# Exercise: comparing change in volume per atom, distance to the site's neighbours and maximum gap near the Fermi level across point defects in crystals that contain tellurium

The values in the table are not measured but calculated: change in volume per atom, distance to the site's neighbours and maximum gap near the Fermi level for 9 point defects in crystals that contain tellurium, obtained with PBE+D3(BJ) in the unnamed code.

<table>
<tr><th>crystal</th><th>crystal structure</th><th>defect</th><th>change in volume (%)</th><th>mean distance to neighbours (Å)</th><th>max. gap near the Fermi level (eV)</th></tr>
<tr><td>Mo4Te3Se2S3</td><td>Cm</td><td>16.7% I</td><td>0.13</td><td>2.8211</td><td>0.46</td></tr>
<tr><td>BiSbTeSe2</td><td>R3m</td><td>As-doped, cell of 35 atoms</td><td>-1.44</td><td>2.7408</td><td>0.23</td></tr>
<tr><td>BiSb3Te3S3</td><td>R3m</td><td>8.33% P</td><td>-1.77</td><td>2.6382</td><td>0.24</td></tr>
<tr><td>In2TeSe</td><td>P1</td><td>S-doped, cell of 32 atoms</td><td>-0.60</td><td>2.6365</td><td>0.46</td></tr>
<tr><td>MoTe4Br</td><td>P-1</td><td>P-doped, cell of 24 atoms</td><td>-2.35</td><td>2.6256</td><td>0.52</td></tr>
<tr><td>GaInTeSe</td><td>R3m</td><td>11.1% Si</td><td>-0.48</td><td>2.6246</td><td>0.32</td></tr>
<tr><td>W4Te3Se5</td><td>Cm</td><td>Cl-doped, cell of 24 atoms</td><td>-0.54</td><td>2.5033</td><td>0.56</td></tr>
<tr><td>ScSbTeSe2</td><td>R3m</td><td>S-doped, cell of 35 atoms</td><td>-0.91</td><td>2.4928</td><td>0.56</td></tr>
<tr><td>WMoTe2Se2</td><td>P3m1</td><td>S-doped, cell of 24 atoms</td><td>-1.51</td><td>2.4129</td><td>0.50</td></tr>
</table>

- Here the distance to the site's neighbours and the maximum gap near the Fermi level tend to move in opposite directions.
- A case that runs against it is Mo4Te3Se2S3 with 16.7% I, whose distance to the site's neighbours of 2.8211 Å exceeds the 2.6382 Å of BiSb3Te3S3 with 8.33% P, while its maximum gap near the Fermi level of 0.46 eV is larger than the value for BiSb3Te3S3 with 8.33% P, 0.24 eV.
- The distance to the site's neighbours ranges from 2.4129 Å for S-doped WMoTe2Se2 up to 2.8211 Å for Mo4Te3Se2S3 with 16.7% I.